Phosphorus-doped crystals that contain sulfur, calculated change in volume per atom and distance to the site's neighbours

For 10 phosphorus-doped crystals that contain sulfur, change in volume per atom and distance to the site's neighbours were calculated with rev-vdW-DF2 using CP2K. The results are listed below.

| crystal | crystal structure | defect | change in volume (%) | mean distance to neighbours (Å) |
|---|---|---|---|---|
| WMoS4 | P-6m2 | P-doped, −1% biaxial strain in the (0001) plane, cell of 24 atoms | -1.53 | 2.413 |
| MoSeS | P6_3mc | P-doped, +1.5% biaxial strain in the (0001) plane, cell of 24 atoms | -1.44 | 2.418 |
| TaWSe2S2 | P3m1 | P-doped, cell of 24 atoms | 0.08 | 2.428 |
| TaMoSe2S2 | P-6m2 | P-doped, −3% biaxial strain in the (0001) plane, cell of 24 atoms | -0.97 | 2.435 |
| W2TeS3 | Pmn2_1 | P-doped, cell of 24 atoms | -2.69 | 2.440 |
| NbMoSeS3 | P3m1 | P-doped, cell of 24 atoms | 0.20 | 2.443 |
| TaMo3S8 | Pmm2 | P-doped, cell of 24 atoms | -0.12 | 2.458 |
| Pb3SeS2 | I4/mmm | P-doped, cell of 30 atoms | -0.63 | 2.954 |
| PbS | rock salt | P-doped, cell of 32 atoms | -0.71 | 2.966 |
| Pb3TeSeS | P3m1 | P-doped, cell of 24 atoms | -3.00 | 3.033 |

- Knowing change in volume per atom gives no clear indication of distance to the site's neighbours for these crystals.
- P-doped NbMoSeS3 has the largest change in volume per atom, 0.20 %, and P-doped Pb3TeSeS the smallest, -3.00 %.
- Mean change in volume per atom is -0.34 % for the 3 crystals that contain tantalum and -1.40 % for the rest.